## Calculated work function and density of states near the Fermi level of films with (110) faces

We report calculated work function and density of states near the Fermi level for 15 films with (110) faces. Calculations used LDA in VASP 6.6.1. Crystal structures were relaxed beforehand with PBEsol.

| crystal | crystal structure | film | work function (eV) | DOS within 0.2 eV of the Fermi level (states/eV per atom) |
|---|---|---|---|---|
| NiW(110) | P4/mmm | 11.3 Å | 4.68 | 0.9 |
| Zr2CN(110) | P4/mmm | 9.2 Å | 3.32 | 0.2 |
| AlFe(110) | CsCl type | 8.3 Å | 4.81 | 1.1 |
| FeRh(110) | CsCl type | 10.5 Å | 5.21 | 1.2 |
| HfW(110) | CsCl type | 9.3 Å | 4.65 | 1.4 |
| AlCo(110) | CsCl type | 12.0 Å | 5.10 | 0.5 |
| MgAu(110) | CsCl type | 20.8 Å | 4.36 | 0.3 |
| Pd(110) | fcc | 9.6 Å | 5.30 | 2.3 |
| CoSi2(110) | – | 8 Å, Si at the surface | 5.21 | 0.7 |
| NiCu(110) | P4/mmm | 14.0 Å | 5.25 | 1.6 |
| YBi(110) | rock salt | 8.8 Å | 4.06 | 0.3 |
| MnCdCoSi(110) | P4mm | 7.8 Å | 4.74 | 0.8 |
| Ga4In2Cu3Au9(110) | – | 8 Å, Ga at the surface | 5.00 | 0.4 |
| Ti2CN(110) | P4/mmm | 4.2 Å | 3.65 | 0.4 |
| WSiGe(110) | I4mm | 4.6 Å | 4.73 | 0.9 |

- In most cases the density of states near the Fermi level is higher where the work function is larger.
- Compared with HfW(110), AlCo(110) has a larger work function (5.10 eV against 4.65 eV), while its density of states near the Fermi level is lower (0.5 states/eV per atom against 1.4 states/eV per atom).
- Despite similar work function (5.21 eV for CoSi2(110), 5.25 eV for NiCu(110)), the density of states near the Fermi level differs markedly: 0.7 states/eV per atom against 1.6 states/eV per atom.